Each row gives one of 10 point defects in crystals that contain gold. The columns hold the change in volume per atom and distance to the site's neighbours, as calculated with HISS in the unnamed plane-wave code.

| crystal | crystal structure | defect | change in volume (%) | mean distance to neighbours (Å) |
|---|---|---|---|---|
| Zn5Au | P-62m | 3.33% Al | 0.342 | 2.76 |
| Au5Sn | R32 | Na-doped, cell of 24 atoms | −0.423 | 2.95 |
| Ti3Au | Pm-3n | Ta-doped, cell of 32 atoms | 0.316 | 2.96 |
| Au2PdSn3 | R-3c | 16.7% Ga | −2.771 | 2.69 |
| K2AuBr4 | P4/mmm | Rb-doped, cell of 28 atoms | 1.270 | 3.51 |
| CaAl8Au4Si | P4mm | Pt-doped, cell of 28 atoms | −0.555 | 2.50 |
| AgAu3 | I4/mmm | Li-doped, cell of 32 atoms | −0.591 | 2.88 |
| AuSn | NiAs type | 6.25% Y | 0.437 | 2.97 |
| Ta3Au | Pm-3n | W-doped, cell of 32 atoms | −0.449 | 3.00 |
| Cu3Au | Cu3Au type | Pt-doped, cell of 32 atoms | −0.900 | 2.63 |

The change in volume per atom ranges from −2.771 % for Au2PdSn3 with 16.7% Ga to 1.270 % for Rb-doped K2AuBr4. Crystals with a larger change in volume per atom mostly have a larger distance to the site's neighbours as well. The tendency has exceptions. Compare Zn5Au with 3.33% Al with W-doped Ta3Au. The change in volume per atom of Zn5Au with 3.33% Al is larger, at 0.342 % versus −0.449 %. Its distance to the site's neighbours, at 2.76 Å versus 3.00 Å, is smaller all the same.